For 10 crystals that contain nitrogen, the minimum direct gaps were computed at the RPBE level with Quantum ESPRESSO. The results are collected in the table. The crystal structures were relaxed beforehand with PBE. The column of mean atomic masses is taken from the formulas and does not stem from the calculations.

```
crystal            minimum direct gap (eV)  mean atomic mass (u)
YInN2 (P4/nmm)                        0.89                 57.94
YScInN3 (Pmmm)                        1.11                 48.45
Y3Sc4InN8 (Pm)                        0.58                 42.09
YGa2BN4 (Pm)                          2.05                 36.90
Sc2AlInN4 (P-4m2)                     1.80                 35.97
AlGa2N3 (P3m1)                        2.27                 34.74
Al7GaN8 (P3m1)                        3.45                 23.17
Mg3Al2N4 (C2/c)                       2.78                 20.32
Si3N4 (I-43d)                         4.31                 20.04
Al7BN8 (P3m1)                         3.98                 19.48
```

The mean atomic mass is mostly lower where the minimum direct gap is larger. Against this trend, the mean atomic mass of YInN2 (57.94 u) is higher than that of Y3Sc4InN8 (42.09 u), even though the minimum direct gap of YInN2 (0.89 eV) is larger than that of Y3Sc4InN8 (0.58 eV). Among the crystals listed, Si3N4 has the largest minimum direct gap, at 4.31 eV, and Y3Sc4InN8 the smallest, at 0.58 eV.